The 14 nitrogen-doped crystals that contain oxygen in the table below were treated with PBEsol in GPAW, and their calculated change in volume per atom and gap between filled and empty levels are listed.

```
crystal    crystal structure                                                               defect  change in volume (%)  gap between filled and empty levels (eV)
Pt2GeCO2                  Pc                                            N-doped, cell of 24 atoms                 0.536                                      0.00
Zr2HfGeO8                I-4                                            N-doped, cell of 24 atoms                 1.339                                      0.96
Zn4SiGeO8               P3m1                                            N-doped, cell of 28 atoms                −0.230                                      0.00
HfO2                P4_2/mnm                                            N-doped, cell of 24 atoms                 0.803                                      0.63
SiO2                      P1                                            N-doped, cell of 24 atoms                 1.065                                      0.87
ZrHfGe2O8                I-4                                            N-doped, cell of 24 atoms                 0.837                                      0.77
LaP3O9                C222_1                                            N-doped, cell of 26 atoms                 1.239                                      0.59
La2O3                  P-3m1  N-doped, +1.5% biaxial strain in the (0001) plane, cell of 30 atoms                 0.497                                      0.13
GeSn3O8                 Immm                                            N-doped, cell of 24 atoms                 0.857                                      0.62
Ba2SiO4                 Pnma                                            N-doped, cell of 28 atoms                 0.628                                      0.18
Si3GeO8                 C2/m                                            N-doped, cell of 36 atoms                 0.565                                      0.61
W3MoO12                   P4                                            N-doped, cell of 32 atoms                 0.592                                      0.00
TiGe3O8                 Cmmm                                            N-doped, cell of 24 atoms                 0.825                                      0.71
GeO2                    Pnnm     N-doped, −1% biaxial strain in the (100) plane, cell of 24 atoms                 0.586                                      0.62
```

The change in volume per atom of N-doped W3MoO12 (0.592 %) is close to that of N-doped GeO2 (0.586 %), whereas their gaps between filled and empty levels differ appreciably (0.00 eV and 0.62 eV). In general, the gap between filled and empty levels tends to be larger where the change in volume per atom is larger. The comparison of N-doped LaP3O9 with N-doped HfO2 runs counter to this trend. Although N-doped LaP3O9 has the larger change in volume per atom of the two (1.239 % against 0.803 %), its gap between filled and empty levels is smaller (0.59 eV against 0.63 eV). The mean gap between filled and empty levels is 0.79 eV for the 3 crystals that contain hafnium and 0.39 eV for those that do not.